For 7 crystals of space group I-4m2 that contain nitrogen, the elastic constant C33, Young's modulus and Debye temperature were calculated with PBE in VASP. The results are given below.

\begin{tabular}{lrrr}
\hline
crystal & C33 (GPa) & Young's modulus (GPa) & elastic Debye temperature (K) \\
\hline
B3PN2 & 558 & 568.03 & 1441.0 \\
AlB2PN2 & 389 & 388.72 & 1119.2 \\
YSc2InN4 & 312 & 288.82 & 639.5 \\
AlGa2N3 & 259 & 269.87 & 677.8 \\
AlIn2N3 & 193 & 175.46 & 467.6 \\
Al3P2N & 131 & 143.14 & 603.8 \\
Al3As2N & 110 & 121.86 & 451.8 \\
\hline
\end{tabular}

Across the table, B3PN2 is at the top end of the Young's modulus range with 568.03 GPa, and Al3As2N is at the bottom end with 121.86 GPa. In this table, elastic constant C33 and Young's modulus give the same ordering of the crystals, with no exceptions.